The Debye temperature and elastic constant C44 given here for 7 crystals that contain chromium came from LDA calculations run in VASP 6.6.1.

| crystal | structure | elastic Debye temperature (K) | C44 (GPa) |
|---|---|---|---|
| Ti2MnCr | Heusler | 340.20 | 21.8 |
| Cr3Ge2 | P-6m2 | 430.08 | 56.4 |
| CrN | rock salt | 687.20 | 69.8 |
| MnCrAl2 | Heusler | 541.48 | 125.9 |
| Nb2Cr2CN | P4mm | 702.40 | 126.2 |
| HfCrW2N2 | P4mm | 492.25 | 139.3 |
| CrWMo2N4 | P-3m1 | 743.39 | 244.2 |

Where the Debye temperature was higher, the elastic constant C44 was mostly higher too. CrN and HfCrW2N2 did not fit this. The Debye temperature of CrN was higher (687.20 K against 492.25 K), but its elastic constant C44, 69.8 GPa, was lower than the 139.3 GPa of HfCrW2N2.